Here you'll find 17 films with (001) faces. For each, the ionisation energy, minimum direct gap and electron affinity were calculated with TPSS in VASP. Before these calculations, all structures had been relaxed with PBEsol.

```
crystal	crystal structure	film	ionisation energy (eV)	minimum direct gap (eV)	electron affinity (eV)
Ti2SO3(001)	–	9 Å, S at the surface	7.252	2.3	5.17
HfTiO4(001)	–	7 Å, O at the surface	7.192	3.5	4.00
TiGeO4(001)	P2_1/c	4.9 Å	7.144	2.7	4.50
Ti2SeO3(001)	–	9 Å, Se at the surface	6.736	2.0	5.00
TiO2(001)	Pnma	13.5 Å	6.594	2.9	3.81
TaInO4(001)	P2/c	7.8 Å	6.578	2.9	3.70
GaInO3(001)	C2/m	11.8 Å	6.533	0.8	5.78
HfTiTeO3(001)	–	7 Å, Te at the surface	5.146	0.9	4.59
BaSnPbO4(001)	–	13 Å, Pb at the surface	5.102	2.9	2.67
BiS2(001)	C2/m	22.0 Å	4.870	1.4	3.69
Si(001)	C2/m	20.4 Å, H-capped	4.724	0.9	4.05
PbTe(001)	rock salt	9.7 Å	4.458	0.9	3.57
PbS(001)	rock salt	11.8 Å	4.368	1.3	3.09
BaSe(001)	rock salt	16.4 Å	4.216	1.9	2.34
Sr2TiO4(001)	I4/mmm	18.8 Å	3.989	2.3	1.87
Ba2SnO4(001)	–	13 Å, Ba at the surface	3.714	2.7	1.09
LuN(001)	rock salt	9.4 Å	3.165	0.2	2.94
```

Among these, Ti2SO3(001) has the highest ionisation energy (7.252 eV) and LuN(001) has the lowest ionisation energy (3.165 eV). In most cases, the crystals with a larger electron affinity also show a higher ionisation energy. GaInO3(001) doesn't follow this tendency: its electron affinity is larger than that of HfTiO4(001) (5.78 eV against 4.00 eV), yet its ionisation energy is lower (6.533 eV against 7.192 eV). The electron affinity hardly tells HfTiO4(001) and Si(001) apart (4.00 eV against 4.05 eV). The ionisation energy does, with 7.192 eV against 4.724 eV.